Phosphorus-doped crystals: calculated maximum gap near the Fermi level, change in volume per atom and distance to the site's neighbours

All entries in the table below, the maximum gap near the Fermi level, change in volume per atom and distance to the site's neighbours of 16 phosphorus-doped crystals, are results of calculations with PBEsol performed in the unnamed code.

```
crystal    crystal structure                     defect  max. gap near the Fermi level (eV)  change in volume (%)  mean distance to neighbours (Å)
RbLaS2                  R-3m  P-doped, cell of 28 atoms                                1.69                   0.6                             2.95
Mg6Se5S                 C2/m  P-doped, cell of 48 atoms                                1.65                   0.3                             2.62
MgSe                wurtzite  P-doped, cell of 48 atoms                                1.98                  -0.2                             2.54
MgS                   P6_3mc  P-doped, cell of 48 atoms                                2.43                   0.5                             2.52
Cd4TeSe2S                 Pm  P-doped, cell of 32 atoms                                0.33                  -2.2                             2.49
Al4Bi2O9                Pbam  P-doped, cell of 30 atoms                                1.20                   4.0                             2.43
BaZrO3      cubic perovskite  P-doped, cell of 40 atoms                                1.37                   2.6                             2.43
LiNbO3                   R3c  P-doped, cell of 40 atoms                                1.09                   4.0                             2.42
AlAs                wurtzite  P-doped, cell of 48 atoms                                1.65                  -0.5                             2.39
Li2O                    Pnma  P-doped, cell of 48 atoms                                3.80                   7.5                             2.33
Al2O3                   C2/m  P-doped, cell of 60 atoms                                2.57                   2.2                             2.33
AlGaO3                    Cc  P-doped, cell of 40 atoms                                1.48                   2.0                             2.28
AlN              zinc blende  P-doped, cell of 54 atoms                                2.13                   2.8                             2.18
SiC                   P6_3mc  P-doped, cell of 48 atoms                                1.03                   2.5                             2.16
BeTe             zinc blende  P-doped, cell of 54 atoms                                1.79                  -1.5                             2.15
BeO                 wurtzite  P-doped, cell of 72 atoms                                4.33                   3.0                             1.98
```

The maximum gap near the Fermi level is largest for P-doped BeO (4.33 eV) and smallest for P-doped Cd4TeSe2S (0.33 eV). No clear connection between the maximum gap near the Fermi level and the distance to the site's neighbours emerges from these data.